**Effective hole mass and band gap of crystals that contain oxygen**

What follows are the calculated effective hole mass and band gap of 7 crystals that contain oxygen. The method was r2SCAN, and the program was the unnamed code. Before these calculations, the structures had already been relaxed with PBE+D3(BJ). The calculations did not produce the mean atomic mass. It follows from the formula of each crystal.

```
crystal   structure  hole mass (mₑ)  band gap (eV)  mean atomic mass (u)
V2O5         P2_1/m           2.799            1.8                    26
LiBiO2         P4mm           0.750            1.8                    62
W3MoS6O2         Cm           0.681            0.9                    73
W3MoS2O6         Cm           0.648            0.9                    67
AgBiO2         P4mm           0.549            0.3                    87
W3MoS4O4         Cm           0.527            0.8                    70
W3MoO8         Imm2           0.494            0.8                    65
```

As a rule, the band gap is larger where the effective hole mass is larger. Compare AgBiO2 with W3MoO8. The effective hole mass is 0.549 mₑ for AgBiO2 and 0.494 mₑ for W3MoO8. The band gap is 0.3 eV for AgBiO2 and 0.8 eV for W3MoO8. So AgBiO2 has the larger effective hole mass but the smaller band gap. Of all the crystals here, V2O5 has the largest effective hole mass, at 2.799 mₑ. W3MoO8 has the smallest, at 0.494 mₑ. The mean effective hole mass comes to 0.588 mₑ for the 4 crystals that contain molybdenum. It comes to 1.366 mₑ for all the others.